**Density and volume per atom of crystals of space group Fmm2**

UPET calculations at the PET-OMat-S level were carried out for 12 crystals of space group Fmm2, and the resulting density and volume per atom are tabulated below. The mean atomic mass given in the table is derived from the formula, not from the calculations.

| crystal | density (g/cm³) | volume per atom (Å³) | mean atomic mass (u) |
|---|---|---|---|
| TaW2Mo2 | 15.02 | 16.4 | 148.11 |
| Co2NiPtB2 | 11.24 | 9.7 | 65.54 |
| CoNiCu | 8.93 | 11.2 | 60.39 |
| Al2Ni3Cu2Rh | 7.84 | 12.2 | 57.51 |
| Al2Ga2Bi3As | 6.02 | 30.9 | 111.91 |
| ZnIn2Te2Se2 | 5.25 | 32.0 | 101.17 |
| Ga2B2SbP3 | 4.45 | 17.5 | 46.97 |
| Si3Ge2C3 | 4.10 | 13.4 | 33.19 |
| Cs2SnI3Cl3 | 3.76 | 42.8 | 96.84 |
| Ca2Zr2S3O3 | 3.70 | 18.3 | 40.68 |
| Ca2Ti2S3O3 | 3.24 | 16.4 | 32.01 |
| Al2B2PN3 | 3.10 | 9.9 | 18.57 |

Among the crystals listed, TaW2Mo2 has the highest density, at 15.02 g/cm³, and Al2B2PN3 the lowest, at 3.10 g/cm³. Crystals with a higher density tend to have a higher mean atomic mass as well. This tendency is not followed by Co2NiPtB2 and Al2Ga2Bi3As. Although Co2NiPtB2 has the higher density (11.24 g/cm³ against 6.02 g/cm³), its mean atomic mass is lower (65.54 u against 111.91 u). That Al2Ga2Bi3As is less dense than Co2NiPtB2 in spite of its heavier atoms is due to the space those atoms occupy. The volume per atom is 30.9 Å³, compared with 9.7 Å³ for Co2NiPtB2, and since density is the mean atomic mass divided by the volume per atom, this is sufficient to make Al2Ga2Bi3As the less dense crystal. For the 3 crystals that contain nickel, the density averages 9.34 g/cm³, whereas the remaining crystals average 5.40 g/cm³. Although Cs2SnI3Cl3 and Ca2Zr2S3O3 have almost equal densities, 3.76 g/cm³ and 3.70 g/cm³, their mean atomic masses are clearly different, at 96.84 u and 40.68 u.